Crystals of space group Pm-3m: volume per atom and formation energy

This page collects calculated volume per atom and formation energy for 12 crystals of space group Pm-3m. The calculations used TPSS as implemented in VASP. The mean atomic mass is not a calculated result. It follows from the formula.

| crystal | volume per atom (Å³) | formation energy (eV/atom) | mean atomic mass (u) |
|---|---|---|---|
| Pb4Se3S | 28.85 | -0.58 | 137 |
| TaNb3C4 | 11.39 | -0.62 | 63 |
| Sr3GaO | 27.21 | -1.26 | 70 |
| V4CN3 | 8.75 | -0.92 | 32 |
| Ca3GaO | 22.10 | -1.41 | 41 |
| Sc4CN3 | 11.81 | -1.58 | 29 |
| Na4I3Br | 33.09 | -1.46 | 69 |
| In4CN3 | 13.13 | 0.52 | 64 |
| SnPb3Se4 | 29.22 | -0.55 | 132 |
| YGa6 | 28.89 | 0.45 | 72 |
| Sn3PbSe4 | 28.05 | -0.51 | 110 |
| YB6 | 9.78 | -0.43 | 22 |

The volume per atom and the mean atomic mass tend to rise together: where the volume per atom is larger, the mean atomic mass is usually higher. Compare Na4I3Br and Pb4Se3S: the volume per atom of Na4I3Br is larger (33.09 Å³ against 28.85 Å³), while its mean atomic mass of 69 u is lower than the 137 u of Pb4Se3S. Pb4Se3S and YGa6 are almost equal in volume per atom, 28.85 Å³ and 28.89 Å³, while the mean atomic mass is 137 u for Pb4Se3S and 72 u for YGa6. The 4 crystals that contain carbon have a mean volume per atom of 11.27 Å³, the others one of 25.90 Å³. The volume per atom is largest for Na4I3Br and smallest for V4CN3, with values of 33.09 Å³ and 8.75 Å³.